**Computed lattice parameter c and Fermi velocity across crystals of space group P3m1 that contain nitrogen**

We report the lattice parameter c and Fermi velocity of 8 crystals of space group P3m1 that contain nitrogen. The values were obtained from rev-vdW-DF2 calculations in VASP 6.6.1.

```
crystal   c (Å)  mean Fermi velocity (×10⁵ m/s)
AuBIN    6.2918                           2.299
AuBBrN   6.3859                           1.994
AuBNCl   6.7636                           1.783
AlSbPN   8.1209                           5.362
VPbAsN   8.2057                           5.417
AlTlPN   8.5061                           5.102
HfPbAsN  8.6017                           7.659
GaInBiN  8.9742                           9.490
```

On the whole, the lattice parameter c and the Fermi velocity rise together, with a larger lattice parameter c mostly matching a higher Fermi velocity. A departure from this pattern appears for AuBNCl and AuBIN. The lattice parameter c is larger for AuBNCl (6.7636 Å) than for AuBIN (6.2918 Å), yet the Fermi velocity is lower for AuBNCl (1.783 ×10⁵ m/s) than for AuBIN (2.299 ×10⁵ m/s). Averaged over the 3 crystals that contain boron, the Fermi velocity is 2.025 ×10⁵ m/s, against 6.606 ×10⁵ m/s for the rest. These calculations do not establish that every crystal considered here can be made. Some are known only on paper.